### Density and volume per atom of crystals of space group P-4m2 that contain oxygen

For 9 crystals of space group P-4m2 that contain oxygen, the density and volume per atom were calculated with PET-MAD-S 1.6. The calculations were run in UPET 0.3.1, and the results are collected in the table below. The mean atomic mass is not a calculated result. It follows directly from the chemical formula.

```
crystal        density (g/cm³)  volume per atom (Å³)  mean atomic mass (u)
InCuH2O2                  5.35                 11.00                 35.40
ZrSeO                     4.63                 22.27                 62.06
HfWSi4Sn2O16              6.30                 10.63                 40.34
HfSnO4                    8.82                 11.33                 60.20
YNbO4                     5.97                 11.40                 40.97
LuTaO4                   10.53                 11.03                 69.99
Li4Ti2SiGeO10             3.41                 10.38                 21.34
Zr2HfNbO8                 7.32                 11.00                 48.49
Zn2SeO                    5.67                 16.53                 56.43
```

Crystals with a larger volume per atom tend to have a higher mean atomic mass as well. Zn2SeO and LuTaO4 run against this tendency. Zn2SeO has the larger volume per atom (16.53 Å³ against 11.03 Å³), yet its mean atomic mass is lower (56.43 u against 69.99 u). The volume per atom ranges from 10.38 Å³ for Li4Ti2SiGeO10 to 22.27 Å³ for ZrSeO. With volumes per atom of 11.00 Å³ and 11.03 Å³, InCuH2O2 and LuTaO4 are close in volume per atom. In mean atomic mass they are far apart, at 35.40 u and 69.99 u.

Such calculations do not establish that the crystals can be made. Some of them have been described only on paper.